**Table of density of states near the Fermi level and mean nearest-neighbour distance for single layers**

For 14 single layers, the table gives the density of states near the Fermi level and mean nearest-neighbour distance as calculated in VASP at the LDA level.

| crystal | DOS within 0.2 eV of the Fermi level (states/eV per atom) | mean nearest-neighbour distance (Å) |
|---|---|---|
| GePbTeC | 0.221 | 2.25 |
| TiMoS4 | 0.548 | 2.38 |
| MoS2 | 0.400 | 2.38 |
| Re2SeS3 | 0.241 | 2.40 |
| Re3WSe4S4 | 0.339 | 2.42 |
| Pt2TeS | 0.552 | 2.44 |
| Nb3WSe4S4 | 0.620 | 2.45 |
| HfSnSe10 | 0.174 | 2.52 |
| HfPtSe10 | 0.365 | 2.52 |
| HfSnSeS3 | 0.142 | 2.54 |
| ReTeSe | 0.872 | 2.55 |
| LaNbSe6 | 0.310 | 2.61 |
| HfSnSe4 | 0.195 | 2.65 |
| HfTeSe | 0.271 | 2.70 |

Sorting the rows by mean nearest-neighbour distance leaves the density of states near the Fermi level without any recognisable pattern. HfSnSeS3 and ReTeSe have nearly the same mean nearest-neighbour distance, 2.54 Å and 2.55 Å, but clearly different densities of states near the Fermi level: 0.142 states/eV per atom and 0.872 states/eV per atom.